Data for crystals that contain chlorine: effective electron mass and band gap

I used GPAW with PBE to calculate the effective electron mass and band gap of 6 crystals that contain chlorine. The table collects the results. The structures used here were relaxed beforehand with PBE+D3(BJ). Unlike the other columns, the mean atomic mass comes from the formula, not from the calculations.

| crystal | mean atomic mass (u) | electron mass (mₑ) | band gap (eV) |
|---|---|---|---|
| BiSeCl (Pnma) | 107.8 | 0.3 | 1.609 |
| MnPbI2Cl2 (P2/m) | 97.8 | 1.5 | 1.822 |
| InAgCl4 (C2/m) | 60.7 | 0.5 | 1.775 |
| AlInAg2Cl8 (P-1) | 53.4 | 0.6 | 1.883 |
| ScTaCl8 (P2) | 51.0 | 2.7 | 2.031 |
| AlAgCl4 (C2/m) | 46.1 | 0.4 | 2.935 |

Of the crystals listed, AlAgCl4 has the largest band gap (2.935 eV) and BiSeCl the smallest band gap (1.609 eV). Where the band gap is larger, the mean atomic mass tends to be lower. One deviation concerns MnPbI2Cl2 and InAgCl4: with 1.822 eV against 1.775 eV, MnPbI2Cl2 has the larger band gap, yet its mean atomic mass, 97.8 u, is higher than the 60.7 u of InAgCl4. Calculated with PBE, band gaps are usually smaller than those found in measurements.